The table below covers 9 crystals of three elements. Its columns give the Poisson's ratio, Debye temperature and longitudinal speed of sound. None of these values was measured. They come from PET-MAD-S 1.6+D3(BJ) calculations in UPET 0.3.1.

```
crystal	structure	Poisson's ratio	elastic Debye temperature (K)	longitudinal speed of sound (km/s)
Rb2KF3	C2/c	0.296	258.2	4.0
InAsS4	I-4	0.278	212.4	3.4
Al5As3P2	I-4m2	0.257	433.1	6.4
In2TeS	Pmn2_1	0.247	195.1	3.1
Ga6As5P	P3m1	0.243	338.0	4.9
Na8SeS3	Pm-3m	0.233	342.4	5.0
Sc2AlN3	P-3m1	0.193	953.3	10.2
YSc5N6	P2/m	0.169	844.0	9.3
Sc4AlN5	I4/mmm	0.167	959.5	10.2
```

The Poisson's ratio and the Debye temperature mostly move in opposite directions here. Where the Poisson's ratio is higher, the Debye temperature is usually lower. Compare Rb2KF3 with In2TeS. The Poisson's ratio is 0.296 for Rb2KF3 and 0.247 for In2TeS. By the tendency, you would expect the opposite of what we find: the Debye temperature of Rb2KF3 is higher, 258.2 K against 195.1 K.